### Minimum direct gaps of crystals of three elements: calculated values

For 9 crystals of three elements I computed the minimum direct gaps with revPBE in Elk 10.4.9. The table gives the results. Before these calculations, the structures were relaxed with PBE+D3(BJ). The mean atomic mass is not a calculated result but follows from the formula.

```json
[
  {"crystal": "Sb2Te2Se (R3m)", "minimum direct gap (eV)": 0.21, "mean atomic mass (u)": 116},
  {"crystal": "In2TeSe (R3m)", "minimum direct gap (eV)": 0.16, "mean atomic mass (u)": 109},
  {"crystal": "Sc2Te2Se (R3m)", "minimum direct gap (eV)": 1.07, "mean atomic mass (u)": 85},
  {"crystal": "MoSeS (P-6m2)", "minimum direct gap (eV)": 0.85, "mean atomic mass (u)": 69},
  {"crystal": "Al2TeSe (R3m)", "minimum direct gap (eV)": 1.41, "mean atomic mass (u)": 65},
  {"crystal": "MgHgCl4 (P-4m2)", "minimum direct gap (eV)": 2.49, "mean atomic mass (u)": 61},
  {"crystal": "ZnSnO2 (P4mm)", "minimum direct gap (eV)": 1.84, "mean atomic mass (u)": 54},
  {"crystal": "MgSnO2 (P4mm)", "minimum direct gap (eV)": 2.01, "mean atomic mass (u)": 44},
  {"crystal": "AlBN2 (P-6m2)", "minimum direct gap (eV)": 2.38, "mean atomic mass (u)": 16}
]
```

Crystals with a higher mean atomic mass mostly have a smaller minimum direct gap. MgHgCl4 and MgSnO2 go against this. MgHgCl4 has the higher mean atomic mass of the two (61 u against 44 u), but its minimum direct gap of 2.49 eV is larger than the 2.01 eV of MgSnO2.